Films that contain tellurium: band gap, ionisation energy and electron affinity

We look at 6 films that contain tellurium. Their band gap, ionisation energy and electron affinity were calculated with r2SCAN+rVV10. The code was VASP 6.6.1. Geometry: relaxed with PBE before the calculations shown here.

```
crystal,crystal structure,film,band gap (eV),ionisation energy (eV),electron affinity (eV)
MgZnTe2(11-20),P3m1,6.7 Å,2.666,5.893,3.23
Zn4TeSe2S(11-20),P3m1,8.2 Å,2.309,5.849,3.54
Mg2BeCd2Te5(11-20),R3m,9.0 Å,2.361,5.830,3.47
CdTe(10-10),wurtzite,8.1 Å,1.725,5.604,3.88
PbTe(001),rock salt,13.1 Å,1.401,4.843,3.44
Ge2Sb2Te5(010),Cm,12.2 Å,0.583,4.705,4.12
```

Electron affinity and band gap tend to move in opposite directions. Where the electron affinity is larger, the band gap is usually smaller. Zn4TeSe2S(11-20) and PbTe(001) are one exception. The electron affinity of Zn4TeSe2S(11-20) is larger (3.54 eV against 3.44 eV). But its band gap is larger (2.309 eV against 1.401 eV). The electron affinity ranges from 3.23 eV for MgZnTe2(11-20) to 4.12 eV for Ge2Sb2Te5(010). Mg2BeCd2Te5(11-20) and PbTe(001) have nearly the same electron affinity: 3.47 eV and 3.44 eV. Their band gap differs clearly: 2.361 eV against 1.401 eV.